# A computational survey of mean nearest-neighbour distance, formation energy and density in crystals that contain zinc

The following table summarizes calculated mean nearest-neighbour distance, formation energy and density for 12 crystals that contain zinc. The calculations employed PBEsol as implemented in GPAW 26.7.0.

```json
[
  {"crystal": "Mg2ZnGeO4", "structure": "P4mm", "mean nearest-neighbour distance (Å)": 2.080, "formation energy (eV/atom)": -1.8699, "density (g/cm³)": 4.661},
  {"crystal": "ZnGa2S4", "structure": "I-42m", "mean nearest-neighbour distance (Å)": 2.311, "formation energy (eV/atom)": -0.7496, "density (g/cm³)": 3.860},
  {"crystal": "Zn5HgS6", "structure": "P3m1", "mean nearest-neighbour distance (Å)": 2.332, "formation energy (eV/atom)": -0.7073, "density (g/cm³)": 4.939},
  {"crystal": "Zn2SiGeN4", "structure": "Pc", "mean nearest-neighbour distance (Å)": 1.849, "formation energy (eV/atom)": -0.5837, "density (g/cm³)": 5.510},
  {"crystal": "Zn2TeSe", "structure": "Pmn2_1", "mean nearest-neighbour distance (Å)": 2.483, "formation energy (eV/atom)": -0.5107, "density (g/cm³)": 5.615},
  {"crystal": "Hf4ZnAl6Ag", "structure": "C2/m", "mean nearest-neighbour distance (Å)": 2.744, "formation energy (eV/atom)": -0.4224, "density (g/cm³)": 8.584},
  {"crystal": "ZnHg2SeS2", "structure": "I-4m2", "mean nearest-neighbour distance (Å)": 2.469, "formation energy (eV/atom)": -0.3963, "density (g/cm³)": 6.937},
  {"crystal": "ZnNiAs2Te2", "structure": "Pmn2_1", "mean nearest-neighbour distance (Å)": 2.391, "formation energy (eV/atom)": -0.0547, "density (g/cm³)": 6.016},
  {"crystal": "ZnRuP2", "structure": "R3m", "mean nearest-neighbour distance (Å)": 2.260, "formation energy (eV/atom)": -0.0176, "density (g/cm³)": 5.149},
  {"crystal": "MgZn7", "structure": "P-6m2", "mean nearest-neighbour distance (Å)": 2.720, "formation energy (eV/atom)": -0.0003, "density (g/cm³)": 6.823},
  {"crystal": "MgZnAgPb", "structure": "F-43m", "mean nearest-neighbour distance (Å)": 2.985, "formation energy (eV/atom)": 0.0851, "density (g/cm³)": 8.209},
  {"crystal": "KZn2Ga", "structure": "F-43m", "mean nearest-neighbour distance (Å)": 2.985, "formation energy (eV/atom)": 0.3005, "density (g/cm³)": 4.858}
]
```

In general, the mean nearest-neighbour distance is larger where the formation energy is higher, although the relation is not strict. A counterexample is given by ZnRuP2 and Zn2TeSe. With a formation energy of -0.0176 eV/atom, ZnRuP2 exceeds Zn2TeSe (-0.5107 eV/atom) in this respect, but its mean nearest-neighbour distance, 2.260 Å, is smaller than the 2.483 Å found for Zn2TeSe.

These results do not show that every crystal considered can be synthesised. Several of the structures are hypothetical.